### Computed shear modulus, Poisson's ratio and minimum optical phonon frequency for crystals that contain titanium

The shear modulus, Poisson's ratio and minimum optical phonon frequency of 9 crystals that contain titanium were computed with MACE-MPA-0. MACE 0.3.16 was used for all runs, and the table shows the results.

```
crystal              shear modulus (GPa)  Poisson's ratio  min. optical phonon at Γ (cm⁻¹)
KHf2TiO6 (Fm-3m)                   77.30            0.292                             -326
TiNi2 (cubic Laves)                80.18            0.304                               50
HfTiN2 (P3m1)                     144.11            0.269                               66
TiIr2W (P4/mmm)                    98.71            0.328                               69
Ti2Sn3O10 (Cmmm)                   89.88            0.285                               72
ZrTi2MoC4 (C2/m)                  179.42            0.234                               87
Ti3Al2Ni2Cu3 (Amm2)                55.52            0.313                              100
Zr2Ti3N5 (C2/m)                   126.45            0.275                              114
HfTiSi4 (F222)                     94.69            0.244                              138
```

Crystals with a higher Poisson's ratio mostly have a lower shear modulus. An exception to the trend: TiIr2W has a higher Poisson's ratio than KHf2TiO6 (0.328 against 0.292), but a higher shear modulus (98.71 GPa against 77.30 GPa). Of all crystals in the table, TiIr2W has the highest Poisson's ratio and ZrTi2MoC4 the lowest.

Some phonon frequencies in the table may be negative. These are imaginary frequencies, and they mean the structure is not stable in this form.